We calculated the net spin moment per atom and band gap of 7 crystals that contain oxygen with HSE06, using Quantum ESPRESSO 7.5, and collected the results in the table below. Prior to these calculations, the structures were relaxed with r2SCAN. The mean atomic mass in the table was obtained directly from the formula and not from the calculations.

```
crystal             mean atomic mass (u)  net moment per atom (μB)  band gap (eV)
MnSO4 (Cmcm)                       25.17                      0.83           4.83
K2SrNiN6O12 (Fm-3)                 22.75                      0.09           3.49
TiMnO3 (R3c)                       30.16                      0.00           3.13
LiMnO2 (Pmmn)                      23.47                      0.00           3.07
NaY2FeO6 (R-3)                     35.26                      0.30           2.78
Mn3WO6 (R-3)                       44.46                      1.50           2.48
Mn3MoO6 (R-3)                      35.68                      1.50           1.21
```

A larger net spin moment per atom was, as a rule, accompanied by a higher mean atomic mass. Against this tendency, the net spin moment per atom of K2SrNiN6O12 (0.09 μB) exceeded that of TiMnO3 (0.00 μB), while the mean atomic mass of K2SrNiN6O12, at 22.75 u, was lower than that of TiMnO3, at 30.16 u.